## Calculated minimum direct gap, ionisation energy and electron affinity of films that contain oxygen

The table below gives the minimum direct gap, ionisation energy and electron affinity for 13 films that contain oxygen, all of them calculated with r2SCAN+rVV10 in VASP 6.6.1. The crystal structures were relaxed beforehand with PBE.

```
crystal         crystal structure                   film  minimum direct gap (eV)  ionisation energy (eV)  electron affinity (eV)
BaCO3(11-20)                  R3m                 10.8 Å                      4.6                   5.417                     0.9
La2O3(0001)                 P-3m1                 12.4 Å                      4.5                   5.831                     1.4
TiGe2O6(001)                   C2                 17.6 Å                      4.5                   8.529                     4.1
Sr2ZrHfO6(001)             P2_1/c                 11.7 Å                      4.1                   6.045                     1.9
SiO2(0001)                 P3_221                  7.3 Å                      4.0                   8.819                     4.9
LiPbIO(010)                  C2/m                  8.1 Å                      3.1                   5.609                     2.5
Sr2MgB2O6(100)               C2/m                  4.0 Å                      3.1                   4.290                     1.2
GeO2(0001)                 P3_121                  7.7 Å                      3.1                   8.655                     5.6
ZrTiO4(001)                  P2_1                 10.3 Å                      3.0                   4.471                     1.5
SnSiO4(100)                     –  9 Å, O at the surface                      2.4                   7.800                     5.4
GeSnO4(010)                  Cmmm                 10.0 Å                      1.3                   7.531                     6.3
Ba2PdO3(010)                 Immm                  4.1 Å                      1.2                   3.183                     2.1
SnO2(001)                  rutile                  9.7 Å                      0.9                   6.871                     6.0
```

The calculated electron affinity is smallest for BaCO3(11-20), with 0.9 eV, and largest for GeSnO4(010), with 6.3 eV. Crystals with a larger electron affinity tend to have a higher ionisation energy as well, although the trend is not strict. This does not hold for GeSnO4(010) and SiO2(0001). Although GeSnO4(010) has the larger electron affinity (6.3 eV against 4.9 eV), its ionisation energy (7.531 eV) is lower than that of SiO2(0001) (8.819 eV). Of the crystals in the table, 3 contain tin. Their electron affinity averages 5.9 eV, against 2.6 eV for all others.